Calculations with r2SCAN in the unnamed code give the mean nearest-neighbour distance and Young's modulus of 10 crystals that contain germanium. The table collects the results.

| crystal | structure | mean nearest-neighbour distance (Å) | Young's modulus (GPa) |
|---|---|---|---|
| Cu2GeSe3 | Cm | 2.381 | 48.5 |
| GeSnPb2Se4 | P4/mmm | 3.013 | 81.3 |
| SrPdGe3 | I4mm | 2.677 | 88.0 |
| Mn2CdReGe2 | Cccm | 2.584 | 144.2 |
| Sc4Ga2Ge3O15 | Cc | 1.850 | 175.7 |
| IrGe | C2/m | 2.498 | 241.3 |
| Ge3N4 | I-43d | 1.846 | 284.5 |
| BaSrGe2O6 | P4/mmm | 2.076 | 311.7 |
| Si3Ge3N8 | C2 | 1.760 | 343.9 |
| Ge3N4 | Fd-3m | 1.921 | 438.3 |

The mean nearest-neighbour distance and the Young's modulus tend to move in opposite directions. Where the mean nearest-neighbour distance is larger, the Young's modulus is mostly lower. SrPdGe3 is an exception. Its mean nearest-neighbour distance is larger than that of Cu2GeSe3 (2.677 Å against 2.381 Å). Yet its Young's modulus, 88.0 GPa, is higher than that of Cu2GeSe3, 48.5 GPa. The mean nearest-neighbour distance spans a range from 1.760 Å for Si3Ge3N8 to 3.013 Å for GeSnPb2Se4.